Maximum zone-centre phonon frequencies without LO shift of crystals of three elements

This table covers 11 crystals of three elements. The columns give maximum zone-centre phonon frequencies without LO shift, calculated with PET-OMAD-S using UPET. The mean atomic mass is not a result of the calculations. It follows from the formula.

| crystal | structure | max. phonon at Γ, no LO shift (cm⁻¹) | mean atomic mass (u) |
|---|---|---|---|
| Y3Sn6N11 | P4bm | 861.75 | 56.7 |
| MgSnO3 | R-3 | 609.83 | 38.2 |
| HfWN2 | P-6m2 | 587.08 | 97.6 |
| SiGe3Sn2 | Cm | 408.33 | 80.6 |
| ZrTiGe2 | Pmmn | 296.55 | 71.1 |
| Sc2GaCu | P4/mmm | 260.19 | 55.8 |
| Ca3SbAs | Pmm2 | 240.85 | 63.4 |
| CuAgSe | P4/nmm | 188.22 | 83.5 |
| MgCdTe2 | P4/mmm | 162.49 | 98.0 |
| HfSn3Se8 | Pm-3m | 158.19 | 97.2 |
| CaLa2Hf | P-3m1 | 123.43 | 124.1 |

For the maximum zone-centre phonon frequency without LO shift, CaLa2Hf marks the low end of the table and Y3Sn6N11 the high end. Where the maximum zone-centre phonon frequency without LO shift is higher, the mean atomic mass is usually lower.

One exception involves HfWN2 and Ca3SbAs. Of the two, HfWN2 has the higher maximum zone-centre phonon frequency without LO shift, 587.08 cm⁻¹ to 240.85 cm⁻¹. Its mean atomic mass, at 97.6 u, is higher than the 63.4 u of Ca3SbAs. A further exception is SiGe3Sn2 compared with Sc2GaCu. The maximum zone-centre phonon frequency without LO shift of SiGe3Sn2 is higher: 408.33 cm⁻¹ versus 260.19 cm⁻¹. Its mean atomic mass is still higher: 80.6 u versus 55.8 u. The 4 crystals that contain tin have a mean maximum zone-centre phonon frequency without LO shift of 509.52 cm⁻¹. The others average 265.54 cm⁻¹.